Below are 10 films with (001) faces. For each, the surface energy and mean nearest-neighbour distance were calculated with PET-OMAD-S, using UPET.

| crystal | crystal structure | film | surface energy (J/m²) | mean nearest-neighbour distance (Å) |
|---|---|---|---|---|
| Pd(001) | fcc | 7.8 Å | 1.77 | 2.72 |
| TiSi(001) | Pnma | 12.4 Å | 2.49 | 2.46 |
| ZrTa2C3(001) | I4/mmm | 13.5 Å | 1.82 | 2.18 |
| ZnO(001) | rock salt | 4.3 Å | 0.69 | 2.10 |
| WMo2(001) | I4/mmm | 9.4 Å | 3.55 | 2.64 |
| CuP2(001) | P2_1/c | 10.3 Å | 1.34 | 2.20 |
| NiB(001) | Cmcm | 5.9 Å | 2.63 | 1.92 |
| ZrN(001) | rock salt | 15.9 Å | 1.43 | 2.24 |
| GaIn2(001) | I4/mmm | 6.3 Å | 0.43 | 3.07 |
| HfPdSi(001) | Pnma | 3.8 Å | 2.23 | 2.48 |

Among these crystals, the surface energy of WMo2(001) is highest, namely 3.55 J/m². That of GaIn2(001) is lowest, namely 0.43 J/m². Here the mean nearest-neighbour distance does not follow the surface energy in any clear way.